For 16 crystals that contain aluminium we calculated the estimated Vickers hardness and bulk modulus with PBEsol, running VASP, and the results are summarised below.

```json
[
  {"crystal": "AlGaIn4N6 (Cm)", "estimated Vickers hardness (GPa)": 10.7, "bulk modulus (GPa)": 154.00},
  {"crystal": "AlGa3P4 (P-4m2)", "estimated Vickers hardness (GPa)": 7.7, "bulk modulus (GPa)": 85.29},
  {"crystal": "Al4P3N (R3m)", "estimated Vickers hardness (GPa)": 6.7, "bulk modulus (GPa)": 97.65},
  {"crystal": "AlGa3SbAs3 (Pmm2)", "estimated Vickers hardness (GPa)": 5.9, "bulk modulus (GPa)": 65.24},
  {"crystal": "AlInP2 (R3m)", "estimated Vickers hardness (GPa)": 5.7, "bulk modulus (GPa)": 75.87},
  {"crystal": "Al2Ga2InAs5 (Imm2)", "estimated Vickers hardness (GPa)": 5.6, "bulk modulus (GPa)": 67.40},
  {"crystal": "Al4SbAs3 (Amm2)", "estimated Vickers hardness (GPa)": 5.4, "bulk modulus (GPa)": 66.14},
  {"crystal": "Al5Sb2As2P (Cm)", "estimated Vickers hardness (GPa)": 5.4, "bulk modulus (GPa)": 65.76},
  {"crystal": "Al2InAs2N (I-4m2)", "estimated Vickers hardness (GPa)": 5.3, "bulk modulus (GPa)": 85.43},
  {"crystal": "Al2InSbP2 (Cm)", "estimated Vickers hardness (GPa)": 5.3, "bulk modulus (GPa)": 67.72},
  {"crystal": "Al3GaSb3As (R3m)", "estimated Vickers hardness (GPa)": 4.8, "bulk modulus (GPa)": 57.01},
  {"crystal": "AlInAs2 (P3m1)", "estimated Vickers hardness (GPa)": 4.7, "bulk modulus (GPa)": 63.06},
  {"crystal": "AlGaIn2As4 (P3m1)", "estimated Vickers hardness (GPa)": 4.6, "bulk modulus (GPa)": 61.35},
  {"crystal": "Al2GaIn2Sb5 (R3m)", "estimated Vickers hardness (GPa)": 3.7, "bulk modulus (GPa)": 48.10},
  {"crystal": "AlAs (P4_2/mnm)", "estimated Vickers hardness (GPa)": 3.7, "bulk modulus (GPa)": 65.78},
  {"crystal": "Al2GaIn3Sb6 (P31m)", "estimated Vickers hardness (GPa)": 3.6, "bulk modulus (GPa)": 46.51}
]
```

On the whole, the estimated Vickers hardness is higher where the bulk modulus is higher. The tendency does not hold for Al2InAs2N against AlGa3SbAs3: the bulk modulus is higher for Al2InAs2N (85.43 GPa against 65.24 GPa), whereas its estimated Vickers hardness is lower (5.3 GPa against 5.9 GPa). AlAs and Al3GaSb3As are a further exception: AlAs has the higher bulk modulus (65.78 GPa against 57.01 GPa), yet its estimated Vickers hardness is lower (3.7 GPa against 4.8 GPa). The highest bulk modulus belongs to AlGaIn4N6 (154.00 GPa), the lowest bulk modulus to Al2GaIn3Sb6 (46.51 GPa). The 3 crystals that contain nitrogen have a mean bulk modulus of 112.36 GPa, against 64.25 GPa for the rest.